Calculated density of states near the Fermi level, distance to the site's neighbours and change in volume per atom of point defects in crystals that contain palladium

We calculate the density of states near the Fermi level, distance to the site's neighbours and change in volume per atom of 19 point defects in crystals that contain palladium with PBEsol, using the unnamed code, and collect the results in the table below.

| crystal | crystal structure | defect | DOS within 0.4 eV of the Fermi level (states/eV per atom) | mean distance to neighbours (Å) | change in volume (%) |
|---|---|---|---|---|---|
| Fe3Ni5PdPt3 | Pmmm | 10% Cu | 1.0 | 2.5588 | 0.4 |
| Ni4PdPt2 | R3m | 6.25% Al | 1.4 | 2.5917 | 0.5 |
| SrPdAs | P6_3/mmc | Cd-doped, cell of 24 atoms | 0.5 | 2.5580 | 1.4 |
| LiMnPd2 | Heusler | Sn-doped, cell of 32 atoms | 0.4 | 2.6824 | 2.1 |
| PdPt3Si4 | Pm | Al-doped, cell of 32 atoms | 0.2 | 2.6246 | 0.2 |
| Co3PdSi3Ge | R3 | Zn-doped, cell of 32 atoms | 0.3 | 2.6252 | -0.3 |
| Pd | fcc | 3.7% Ta | 1.4 | 2.7156 | 0.3 |
| PdPtSi2 | P2_1/m | 6.25% Ge, −3% biaxial strain in the (010) plane | 0.2 | 2.6261 | 0.5 |
| ThAl8Pd4 | I4/mmm | 25% Zn | 0.3 | 2.6961 | 0.3 |
| Pd5SnP | P4/mmm | In-doped, cell of 28 atoms | 0.4 | 2.8319 | -0.2 |
| AgPd2Sn | P4/mmm | Pt-doped, cell of 32 atoms | 0.5 | 2.8194 | 0.1 |
| AuPdSn8 | C222 | Sb-doped, cell of 30 atoms | 0.4 | 2.9311 | 0.0 |
| Ti2PdPt9 | P4/mmm | Ag-doped, cell of 24 atoms | 0.7 | 2.7917 | 0.5 |
| PdSe2 | Pa-3 | Pb-doped, cell of 24 atoms | 0.5 | 2.9354 | 6.0 |
| MnFe2Ni5Pd4 | Pmm2 | 5% Co | 0.8 | 2.5536 | 0.0 |
| CoNiPd2 | Pmm2 | 12.5% Fe | 1.2 | 2.6012 | 0.2 |
| TiPd3 | P6_3/mmc | Co-doped, cell of 48 atoms | 0.4 | 2.6761 | -0.6 |
| Ni5Pd2Pt | P4/mmm | 12.5% Fe | 1.4 | 2.5289 | -0.8 |
| InPd3 | I4/mmm | Pt-doped, cell of 32 atoms | 0.6 | 2.8116 | 0.1 |

The change in volume per atom does not follow the distance to the site's neighbours in any clear way across these crystals. The change in volume per atom spans from -0.8 % for Ni5Pd2Pt with 12.5% Fe to 6.0 % for Pb-doped PdSe2.